For 7 crystals of space group P2_1, the density and volume per atom were calculated with PBE using the unnamed plane-wave code, and the values are given below. The mean atomic mass is included for reference and follows from the formula rather than from the calculations.

| crystal | density (g/cm³) | mean atomic mass (u) | volume per atom (Å³) |
|---|---|---|---|
| Bi2Te2O | 7.7 | 137.83 | 29.6 |
| Bi | 9.7 | 208.98 | 35.7 |
| Hf2O3 | 10.1 | 81.00 | 13.4 |
| BeH2 | 0.7 | 3.68 | 8.7 |
| Sc2NF3 | 3.2 | 26.82 | 13.8 |
| MgO | 2.7 | 20.15 | 12.2 |
| C | 3.5 | 12.01 | 5.7 |

Where the density is higher, the mean atomic mass is mostly higher too. This tendency is not followed by Hf2O3 and Bi2Te2O. Although Hf2O3 has the higher density (10.1 g/cm³, compared with 7.7 g/cm³ for Bi2Te2O), its mean atomic mass of 81.00 u is lower than the 137.83 u of Bi2Te2O.

The lower density of Bi2Te2O compared with Hf2O3 is accounted for by its volume per atom of 29.6 Å³, against 13.4 Å³. As density is mean atomic mass over volume per atom, this difference in volume more than offsets the heavier atoms of Bi2Te2O. For Hf2O3 a density of 10.1 g/cm³ was obtained, the highest in the set, and for BeH2 one of 0.7 g/cm³, the lowest.